For 6 films with (010) faces that contain sulfur we list here the minimum direct gap, ionisation energy and electron affinity, which were obtained from calculations with HISS, carried out in the unnamed plane-wave code. It should be said that the structures were not relaxed in these calculations but had been relaxed beforehand with HSE06.

| crystal | crystal structure | film | minimum direct gap (eV) | ionisation energy (eV) | electron affinity (eV) |
|---|---|---|---|---|---|
| Ag2GeTeS2(010) | Imm2 | 17.8 Å | 1.46 | 5.855 | 4.4 |
| Sc2TeS2(010) | Immm | 10.1 Å | 2.63 | 6.260 | 3.7 |
| Ga2In2Te5S(010) | Cm | 8.3 Å | 2.35 | 6.192 | 3.8 |
| Pb7Se2S5(010) | C2/m | 8.5 Å | 1.21 | 4.921 | 3.7 |
| Mg2CdSeS2(010) | Cmc2_1 | 10.7 Å | 3.81 | 7.139 | 3.3 |
| SrS3(010) | Aea2 | 16.1 Å | 2.74 | 5.950 | 3.2 |

A tendency can be seen between the two properties, in that a higher ionisation energy usually comes with a larger minimum direct gap. A departure from this tendency is seen for Sc2TeS2(010) and SrS3(010). Of the two, Sc2TeS2(010) has the higher ionisation energy, 6.260 eV compared with 5.950 eV, whereas its minimum direct gap, 2.63 eV, is smaller than the 2.74 eV of SrS3(010). Of the crystals listed, Mg2CdSeS2(010) has the largest minimum direct gap, 3.81 eV, and Pb7Se2S5(010) the smallest, at 1.21 eV.